The effective hole mass and minimum direct gap of crystals of three elements as calculated

I used VASP with mBJ to calculate the effective hole mass and minimum direct gap of 9 crystals of three elements. The table collects the results. Before the calculations, the crystal structures had been relaxed with r2SCAN. The mean atomic mass is listed for reference and follows from the formula alone.

```
crystal    structure  mean atomic mass (u)  hole mass (mₑ)  minimum direct gap (eV)
LuAgSe2   P2_12_12_1                 110.2             0.7                    2.022
CaWSe4        I4_1/a                  90.0             1.1                    0.859
In2AsP            Pm                  83.9             0.2                    0.996
MgPbS2          P3m1                  73.9             0.8                    2.475
CuAg7O4         R-3m                  73.6             0.7                    0.598
LaLuO3          P3m1                  72.4             1.6                    4.919
Ca3ZnSe4       Pm-3m                  62.7             0.3                    0.459
TiSi2O6           C2                  22.2             3.6                    5.160
SiCO4         I4_1md                  17.3             2.6                    6.671
```

No crystal here has a minimum direct gap above that of SiCO4 (6.671 eV) or below that of Ca3ZnSe4 (0.459 eV). Crystals with a larger minimum direct gap mostly have a larger effective hole mass as well. I note LuAgSe2 and CaWSe4 as one departure from the rule. The minimum direct gap of LuAgSe2 (2.022 eV) is larger than that of CaWSe4 (0.859 eV), and still its effective hole mass, 0.7 mₑ, is smaller than 1.1 mₑ. I split the table into the 4 crystals that contain oxygen and the others. The mean minimum direct gap is 4.337 eV for the first group and 1.362 eV for the second.